The table below lists the densities of 9 crystals of space group P4/mmm, calculated with AM05 in SIESTA. Mean atomic masses were taken from the formulas, not from the calculations.

```
crystal	mean atomic mass (u)	density (g/cm³)
Mg3ZnS4	33	3.20
Al2TeS	53	4.20
Rb2CdPbBr6	97	4.21
MgIn	70	5.08
NaSc2CuTe4	86	5.68
Ba2ZrSnO6	58	6.64
Cu2AgRh	84	10.65
TiAlW2	111	11.90
HgPd	154	15.17
```

As a rule, the higher the density, the higher the mean atomic mass, though not without exceptions. One pair that goes against it is Ba2ZrSnO6 (density 6.64 g/cm³, mean atomic mass 58 u) and Rb2CdPbBr6 (density 4.21 g/cm³, mean atomic mass 97 u). Ba2ZrSnO6 has the higher density, yet its mean atomic mass is lower. The extra room per atom decides the matter. With 38.22 Å³ per atom against 14.53 Å³, Rb2CdPbBr6 is less dense than Ba2ZrSnO6 despite its heavier atoms.

Some of these crystals exist only on paper, and calculations like these do not show which of them can be made.